**Crystals of space group Im-3m: longitudinal speed of sound and Young's modulus**

For 12 crystals of space group Im-3m, the longitudinal speed of sound and Young's modulus given here were calculated with PBEsol, using the unnamed plane-wave code.

| crystal | longitudinal speed of sound (km/s) | Young's modulus (GPa) |
|---|---|---|
| Al4Rh3Ru | 6.8 | 309.37 |
| Al4NiRu3 | 6.9 | 286.26 |
| Th4As3P | 4.0 | 124.72 |
| GaNi4Ge3 | 4.6 | 70.65 |
| YSc3Cu4 | 5.1 | 107.35 |
| Ba4Zr3HfO12 | 6.6 | 249.18 |
| HfV3Co4 | 5.6 | 176.55 |
| K4I3Cl | 2.8 | 20.30 |
| Th4AsP3 | 4.2 | 131.29 |
| Al3Ni4Ge | 6.2 | 176.46 |
| AlNi4Ge3 | 5.0 | 89.66 |
| InNi4Ge3 | 4.5 | 67.90 |

At 309.37 GPa, the Young's modulus of Al4Rh3Ru is the highest listed here. The lowest value, 20.30 GPa, is that of K4I3Cl. The Young's modulus and the longitudinal speed of sound tend to rise together: a higher Young's modulus usually comes with a higher longitudinal speed of sound. Th4As3P goes against this trend. Its Young's modulus is higher than that of GaNi4Ge3, 124.72 GPa against 70.65 GPa. Yet its longitudinal speed of sound is lower, 4.0 km/s against 4.6 km/s. Likewise, Th4AsP3 has a higher Young's modulus than AlNi4Ge3 (131.29 GPa and 89.66 GPa), and yet the longitudinal speed of sound of Th4AsP3, 4.2 km/s, is lower than that of AlNi4Ge3, 5.0 km/s. Among the 4 crystals that contain aluminium, the Young's modulus averages 215.44 GPa, while the others average 118.49 GPa. Moving one element down its group gives the series AlNi4Ge3 89.66 GPa, GaNi4Ge3 70.65 GPa, InNi4Ge3 67.90 GPa, and along it the Young's modulus drops with each step.